## Isotopically pure lattice thermal conductivity at 300 K, lattice parameter c and Young's modulus of crystals with the wurtzite structure

For this exercise we computed the isotopically pure lattice thermal conductivity at 300 K, lattice parameter c and Young's modulus of 8 crystals with the wurtzite structure with PET-OMAD-S, using UPET, and collected the results in the following table.

| crystal | lattice thermal conductivity at 300 K, single isotopes (W/(m K)) | c (Å) | Young's modulus (GPa) |
|---|---|---|---|
| BP | 471.1 | 5.279 | 321.8 |
| CdTe | 5.2 | 7.532 | 35.4 |
| CdS | 15.5 | 6.716 | 45.6 |
| SiC | 536.8 | 5.050 | 432.3 |
| MgTe | 8.8 | 7.410 | 31.2 |
| BN | 1176.6 | 4.201 | 813.9 |
| BeTe | 141.4 | 6.531 | 99.1 |
| CdSe | 7.9 | 7.026 | 39.0 |

As for the Young's modulus, the two ends of the range are marked by BN with 813.9 GPa and by MgTe with 31.2 GPa. There is a general tendency in the table for the Young's modulus to decrease as the lattice parameter c increases. You can see an exception in CdTe and MgTe: CdTe has the larger lattice parameter c of the two, 7.532 Å compared with 7.410 Å, and still its Young's modulus (35.4 GPa) is higher than that of MgTe (31.2 GPa). For the 3 crystals in the table that contain cadmium, the Young's modulus averages 40.0 GPa. The other crystals have a mean Young's modulus of 339.7 GPa.